## Volume per atom, band gap and density of crystals that contain cadmium

Here the volume per atom, band gap and density of 8 crystals that contain cadmium are shown. Each value was calculated in Quantum ESPRESSO, with PW91 as the method.

```
crystal     structure  volume per atom (Å³)  band gap (eV)  density (g/cm³)
LiCd            Fd-3m                  19.0            0.0              5.2
CdAg2Ge       Heusler                  19.2            0.0              8.7
CdAg        CsCl type                  19.3            0.0              9.5
Mg2CdAsP         Pmm2                  21.1            0.0              4.2
Mg2CdAs2        P-4m2                  22.1            0.0              4.7
Cd2Hg2SeS3       P3m1                  27.4            0.0              6.1
Cd2SeS           P3m1                  27.9            0.6              5.0
Cd2TeSe         P-4m2                  32.9            0.3              5.4
```

- It can be seen that volume per atom and band gap mostly rise together: the crystals with a larger volume per atom usually have a larger band gap.
- The trend does not hold everywhere. Compared with Cd2SeS, Cd2TeSe has a larger volume per atom (32.9 Å³ against 27.9 Å³), but its band gap is smaller (0.3 eV against 0.6 eV).
- A mean volume per atom of 29.4 Å³ is found for the 3 crystals that contain selenium, and one of 20.1 Å³ for all the others.